**Computed minimum direct gap, effective electron mass and formation energy of crystals that contain magnesium**

The table below lists 8 crystals that contain magnesium with their minimum direct gap, effective electron mass and formation energy. All of these values come from PBE calculations run in ABINIT.

```
crystal           minimum direct gap (eV)  electron mass (mₑ)  formation energy (eV/atom)
Mg3ZnSe4 (Cm)                        2.00               0.169                     −1.1135
CaMgZnN2 (P2/c)                      1.28               0.180                     −0.6009
MgZnPbS3 (Imm2)                      1.75               0.336                     −0.7385
Mg2Te3C2O3 (C2)                      1.22               0.392                     −0.7306
MgHfO3 (P4mm)                        2.42               0.407                     −2.8163
CaMgGe2O6 (R-3)                      3.91               0.410                     −2.1675
MgSiO3 (R3c)                         5.20               0.433                     −2.5669
MgZnF4 (P-42_1m)                     5.01               0.513                     −2.9010
```

If you sort by effective electron mass, the formation energy tends to drop as you go along. It is a tendency, not a strict rule. One pair that breaks the pattern is Mg2Te3C2O3 and Mg3ZnSe4. The effective electron mass of Mg2Te3C2O3 is 0.392 mₑ and that of Mg3ZnSe4 is 0.169 mₑ, yet the formation energy of Mg2Te3C2O3, −0.7306 eV/atom, is higher than the −1.1135 eV/atom of Mg3ZnSe4. It is worth remembering that some of these crystals exist only on paper, and calculations of this kind do not show which of them can be made.